Calculations with PBEsol, run in Quantum ESPRESSO, provide the formation energy and band gap of the 11 crystals that contain gallium listed below. Mean atomic masses are fixed by the chemical formula and therefore require no calculation.

<table>
<tr><th>crystal</th><th>mean atomic mass (u)</th><th>formation energy (eV/atom)</th><th>band gap (eV)</th></tr>
<tr><td>GaTlSe2 (I4/mcm)</td><td>108.0</td><td>-0.53</td><td>0.3</td></tr>
<tr><td>Ga2In2Sb3P (Fmm2)</td><td>95.7</td><td>-0.11</td><td>0.0</td></tr>
<tr><td>Sc3GaN4 (P-6m2)</td><td>32.6</td><td>-1.52</td><td>1.3</td></tr>
<tr><td>ScAl2GaP4 (Pm)</td><td>36.6</td><td>-0.58</td><td>1.4</td></tr>
<tr><td>Sc5GaAs6 (P4/mmm)</td><td>62.0</td><td>-1.14</td><td>0.0</td></tr>
<tr><td>AlGa3In2AsP5 (Cm)</td><td>58.0</td><td>-0.33</td><td>1.0</td></tr>
<tr><td>Ba2VGaO6 (Fm-3m)</td><td>49.1</td><td>-2.58</td><td>1.6</td></tr>
<tr><td>Al2GaIn3Sb3As3 (Cm)</td><td>88.2</td><td>-0.12</td><td>0.0</td></tr>
<tr><td>Al2Ga2CO4 (Cc)</td><td>29.9</td><td>-1.85</td><td>3.3</td></tr>
<tr><td>GaCoRe2 (Heusler)</td><td>125.3</td><td>0.28</td><td>0.0</td></tr>
<tr><td>Ga2In5As6P (R3m)</td><td>85.3</td><td>-0.21</td><td>0.0</td></tr>
</table>

A larger band gap is usually accompanied by a lower mean atomic mass in this table. An exception is GaTlSe2 compared with Sc5GaAs6. Its band gap is larger: 0.3 eV versus 0.0 eV. Its mean atomic mass is higher: 108.0 u versus 62.0 u. A mean band gap of 1.4 eV is found for the 4 entries that contain aluminium, against 0.5 eV for the rest of the table.